**Comparing crystals of space group Cmm2 that contain oxygen by density, lattice parameter a and formation energy**

Here the calculated density, lattice parameter a and formation energy are shown for 8 crystals of space group Cmm2 that contain oxygen. The values come from SevenNet-0 calculations carried out in SevenNet.

```
crystal     density (g/cm³)   a (Å)  formation energy (eV/atom)
HfGeSn2O8             7.183  6.6932                       -2.12
ZrGeSn2O8             6.084  6.7183                       -2.05
TiGeSn2O8             5.905  6.6335                       -2.00
Ca2Eu2As2O            5.322  6.5840                       -1.71
ZrTi2TaO8             5.834  6.7211                       -3.06
ZrHf2TiO8             6.990  6.8144                       -3.37
TiIr2RuO8             8.376  6.4692                       -1.39
Ti2IrRuO8             6.528  6.6038                       -1.94
```

The lattice parameter a ranges from 6.4692 Å for TiIr2RuO8 to 6.8144 Å for ZrHf2TiO8. In this table, a higher formation energy mostly goes along with a smaller lattice parameter a. HfGeSn2O8 and ZrGeSn2O8 are one counterexample. The formation energy of ZrGeSn2O8 (-2.05 eV/atom) is higher than that of HfGeSn2O8 (-2.12 eV/atom), but the lattice parameter a of ZrGeSn2O8 (6.7183 Å) is larger than that of HfGeSn2O8 (6.6932 Å). Among the crystals, 3 contain zirconium. Their mean lattice parameter a is 6.7513 Å, compared with 6.5967 Å for the remaining ones.